## Notes on band gap and effective electron mass of crystals of three elements

I used SIESTA with PW91 to calculate the band gap and effective electron mass of the 8 crystals of three elements in this table. The geometries come from an earlier relaxation with PBEsol. Unlike the other columns, the mean atomic mass follows directly from the formula.

```
crystal           mean atomic mass (u)  band gap (eV)  electron mass (mₑ)
LaAlO3 (P2_1/m)                  42.78          4.514                0.60
ScTaO4 (Cmc2_1)                  48.32          3.406                2.10
SnSiO4 (C222_1)                  35.13          3.013                0.56
ZrSO (P2_13)                     46.43          2.375                0.93
Si4GeC5 (R3m)                    24.50          1.953                0.38
AlInP2 (R3m)                     50.94          1.375                0.32
Ca4As2O (I4/mmm)                 46.59          1.251                0.25
AlGa5As6 (P3m1)                  68.76          0.709                0.04
```

Sorting by effective electron mass roughly sorts by band gap too, since larger effective electron masses tend to come with larger band gaps. One pair that does not fit is ScTaO4 (effective electron mass 2.10 mₑ, band gap 3.406 eV) and LaAlO3 (effective electron mass 0.60 mₑ, band gap 4.514 eV). The effective electron mass of ScTaO4 is larger, and still its band gap is smaller.